**Density of states near the Fermi level and change in volume per atom of point defects in crystals that contain molybdenum**

I run PBE calculations in VASP for 17 point defects in crystals that contain molybdenum, and the table shows the resulting density of states near the Fermi level and change in volume per atom.

| crystal | crystal structure | defect | DOS within 0.4 eV of the Fermi level (states/eV per atom) | change in volume (%) |
|---|---|---|---|---|
| CrMoB4 | R-3m | 12.5% P | 0.48 | 9.62 |
| NbMoN2 | P3m1 | 6.25% Se | 0.35 | 4.31 |
| WMo3N4 | P-3m1 | Bi-doped, cell of 32 atoms | 0.41 | 3.57 |
| MoSi2C3 | P3m1 | 12.5% Sb | 0.38 | 3.47 |
| MoSiN2 | P3m1 | 11.1% Sn | 0.15 | 2.98 |
| Al10WMo | P312 | Sn-doped, cell of 36 atoms | 0.20 | 1.47 |
| W5Mo2 | I4/mmm | 25% Nb | 0.48 | 0.87 |
| W3MoB8 | P3m1 | 3.12% O | 0.31 | 0.81 |
| W3MoSi6Ge2 | Imm2 | 8.33% Zn | 0.25 | 0.65 |
| W5Mo | Cmmm | 5% Ta | 0.49 | 0.42 |
| TiMoN2 | P-6m2 | 5.56% C, +0.8% biaxial strain in the (0001) plane | 0.36 | 0.16 |
| CuIrMo6 | P4/mmm | 4.17% W | 0.85 | 0.05 |
| TaCo6Mo | P4/mmm | Re-doped, cell of 32 atoms | 0.89 | −0.09 |
| Cr2WMoN4 | P3m1 | Ti-doped, cell of 32 atoms | 0.58 | −0.33 |
| WMoN2 | P3m1 | 11.1% V | 0.71 | −0.39 |
| Mo | bcc | Ni-doped, cell of 32 atoms | 0.73 | −0.80 |
| TaMo | Cmmm | 12.5% Mn | 0.72 | −1.61 |

I see a tendency for the change in volume per atom to be smaller in crystals whose density of states near the Fermi level is higher. CrMoB4 with 12.5% P and W3MoSi6Ge2 with 8.33% Zn go against this: CrMoB4 with 12.5% P has the higher density of states near the Fermi level (0.48 states/eV per atom against 0.25 states/eV per atom), yet its change in volume per atom is larger, 9.62 % against 0.65 %. Of all the crystals here, CrMoB4 with 12.5% P comes out with the largest change in volume per atom (9.62 %), while TaMo with 12.5% Mn has the smallest (−1.61 %).